## Volume per atom, density and minimum optical phonon frequency in crystals of space group R-3

Calculations with SevenNet-0 in SevenNet give the volume per atom, density and minimum optical phonon frequency shown here. The set holds 13 crystals of space group R-3.

| crystal | volume per atom (Å³) | density (g/cm³) | min. optical phonon at Γ (cm⁻¹) |
|---|---|---|---|
| Ba2LaRuO6 | 16.1 | 6.3 | 21.6 |
| Na2TaNbO6 | 12.3 | 5.6 | −122.5 |
| Ta6Nb | 18.3 | 15.3 | 57.0 |
| La2SnPbO6 | 16.5 | 7.0 | 73.8 |
| InFeO3 | 11.9 | 6.1 | 124.8 |
| LiAuF6 | 13.4 | 4.9 | 89.3 |
| La3Au4 | 26.1 | 10.9 | 34.8 |
| La2HfPbO6 | 16.5 | 7.6 | 74.4 |
| Y2AlNiO6 | 10.8 | 5.5 | −76.4 |
| CuAsC2O6 | 10.4 | 4.1 | −135.8 |
| HfCdO3 | 13.6 | 8.3 | 93.2 |
| CaHgC2O6 | 12.8 | 4.7 | 79.6 |
| CdSiO3 | 10.7 | 5.9 | 108.2 |

As a rule, a higher density goes with a larger volume per atom. Some crystals may not follow it. Not every crystal fits. CdSiO3 has a higher density than CaHgC2O6 (5.9 g/cm³ against 4.7 g/cm³), but a smaller volume per atom (10.7 Å³ against 12.8 Å³). Another case goes against the trend. Compare InFeO3 with LiAuF6. For density, InFeO3 leads with 6.1 g/cm³, while LiAuF6 has 4.9 g/cm³. For volume per atom, the order does not follow: InFeO3 has 11.9 Å³, LiAuF6 has 13.4 Å³, so the value for InFeO3 is smaller. The density of a crystal follows from two numbers. One is the mean atomic mass in u. The other is the volume per atom in Å³. Their ratio, times 1.6605, is the density in g/cm³. A mean density of 6.1 g/cm³ holds for the 10 crystals that contain oxygen. The remaining crystals average 10.4 g/cm³. At the top of the range is Ta6Nb, with the highest density: 15.3 g/cm³. At the bottom is CuAsC2O6, with 4.1 g/cm³.

Look at the signs in this table. A negative frequency here stands for an imaginary one. Imaginary frequencies mean the structure is not stable in this form.